**Table: surface energy and mean nearest-neighbour distance for films with (010) faces that contain antimony**

The table below lists the surface energy and mean nearest-neighbour distance of 12 films with (010) faces that contain antimony, which I calculated with MACE-MPA-0 in MACE 0.3.16.

| crystal | crystal structure | film | surface energy (J/m²) | mean nearest-neighbour distance (Å) |
|---|---|---|---|---|
| CoSbS(010) | Pmn2_1 | 9.7 Å | 1.4 | 2.32 |
| FeSb2(010) | Pnnm | 6.5 Å | 0.8 | 2.54 |
| Fe2SbAsS2(010) | Pc | 17.4 Å | 0.8 | 2.26 |
| IrSbTe(010) | Pca2_1 | 12.8 Å | 0.7 | 2.63 |
| AlGa4SbAs4(010) | Cm | 6.1 Å | 0.5 | 2.47 |
| Al2GaSb3(010) | Cm | 6.5 Å | 0.5 | 2.66 |
| Al2GaInSb4(010) | Cm | 8.8 Å | 0.4 | 2.69 |
| Al2Ga3Sb3As2(010) | Cm | 4.2 Å | 0.4 | 2.51 |
| AlIn2Sb2As(010) | Imm2 | 13.3 Å | 0.4 | 2.65 |
| Sn5Sb(010) | Cm | 9.1 Å | 0.4 | 3.01 |
| GaInSb2(010) | Cm | 8.7 Å | 0.3 | 2.87 |
| GaAlSb2(010) | Cm | 11.2 Å | 0.2 | 2.79 |

Of the crystals in the table, Sn5Sb(010) has the largest mean nearest-neighbour distance (3.01 Å) and Fe2SbAsS2(010) the smallest (2.26 Å). Where the mean nearest-neighbour distance is larger, the surface energy is mostly lower. Not every pair fits. For Al2GaSb3(010) and Al2Ga3Sb3As2(010) the mean nearest-neighbour distance is 2.66 Å and 2.51 Å, the surface energy 0.5 J/m² and 0.4 J/m², so Al2GaSb3(010) has the higher surface energy in spite of its larger mean nearest-neighbour distance.